## Crystals of space group P4/nmm that contain sulfur compared by density and volume per atom

For this exercise we calculated the density and volume per atom of 17 crystals of space group P4/nmm that contain sulfur with PBEsol, using the unnamed code, and collected the results in the table.

```
crystal     density (g/cm³)  volume per atom (Å³)
TaSN                   10.0                  12.6
LiCuS                   4.1                  14.0
Sr2FeCuSO3              5.4                  14.3
HfSiS                   8.2                  16.2
ThSO                    9.0                  17.3
LuS2                    7.3                  18.0
ErS2                    6.9                  18.6
LuCrAsS                 7.3                  19.0
YCrAsS                  5.2                  19.8
SiSnS                   5.0                  19.9
ThPS                    7.9                  20.7
Cd2SeS                  6.6                  21.0
LaS2                    5.2                  21.7
In2SeS                  6.1                  23.2
ThSbS                   8.9                  24.1
Pb2SeS                  8.1                  27.1
WS3                     4.0                  29.2
```

Of the crystals in the table, TaSN has the highest density, 10.0 g/cm³, and WS3 has the lowest, 4.0 g/cm³. We looked for a link between the density and the volume per atom in this table and found none that is clear.

We use the relation density = mean atomic mass / volume per atom. With u for the mass and Å³ for the volume, the result times 1.6605 is in g/cm³. Among the crystals that contain thorium, 3 in number, the density averages 8.6 g/cm³. The other crystals average 6.4 g/cm³.